**Log entry: band gap and electronic permittivity of crystals of space group P4_2/mnm**

Table of band gap and electronic permittivity for 6 crystals of space group P4_2/mnm. The calculations were done in VASP 6.6.1 with LDA.

```
crystal  band gap (eV)  electronic relative permittivity
MgO              3.526                             2.905
BeO              7.375                             3.018
SiO2             5.672                             3.421
HfO2             3.866                             4.757
MgTe             2.364                             5.375
TiO2             1.808                             8.026
```

In most cases the crystal with the higher electronic permittivity has the smaller band gap. Compare SiO2 with MgO: electronic permittivity is 3.421 and 2.905, band gap is 5.672 eV and 3.526 eV. So SiO2 has the higher electronic permittivity but the larger band gap. BeO comes out with the largest band gap, 7.375 eV. The smallest band gap belongs to TiO2, at 1.808 eV.